**Table of crystals of space group Cmm2: lattice parameter b, lattice parameter c and static permittivity**

Calculated lattice parameter b, lattice parameter c and static permittivity are given for 9 crystals of space group Cmm2. The calculations were done with PBEsol in VASP 6.6.1.

```json
[
  {"crystal": "NbCu3Se2S2", "b (Å)": 7.9234, "c (Å)": 5.51, "static relative permittivity": 8},
  {"crystal": "VCu3Se2S2", "b (Å)": 7.8087, "c (Å)": 5.41, "static relative permittivity": 9},
  {"crystal": "Si2GeSnO8", "b (Å)": 6.2755, "c (Å)": 5.77, "static relative permittivity": 14},
  {"crystal": "SiGeSn2O8", "b (Å)": 6.4224, "c (Å)": 6.03, "static relative permittivity": 14},
  {"crystal": "Zn3SnSe2S2", "b (Å)": 9.0979, "c (Å)": 5.13, "static relative permittivity": 16},
  {"crystal": "HfGe2SnO8", "b (Å)": 6.5377, "c (Å)": 6.12, "static relative permittivity": 18},
  {"crystal": "TiSiSn2O8", "b (Å)": 6.4912, "c (Å)": 6.05, "static relative permittivity": 20},
  {"crystal": "Zr2GeSnO8", "b (Å)": 6.6912, "c (Å)": 6.33, "static relative permittivity": 33},
  {"crystal": "Hf2TiSiO8", "b (Å)": 6.5309, "c (Å)": 6.05, "static relative permittivity": 64}
]
```

When the crystals are compared, a larger lattice parameter c is usually matched by a higher static permittivity. NbCu3Se2S2 is an exception. Its lattice parameter c is larger than that of Zn3SnSe2S2 (5.51 Å against 5.13 Å). Yet its static permittivity, 8, is lower than that of Zn3SnSe2S2, 16. The crystals that contain sulfur number 3. A mean static permittivity of 11 is found for them, against 27 for the rest.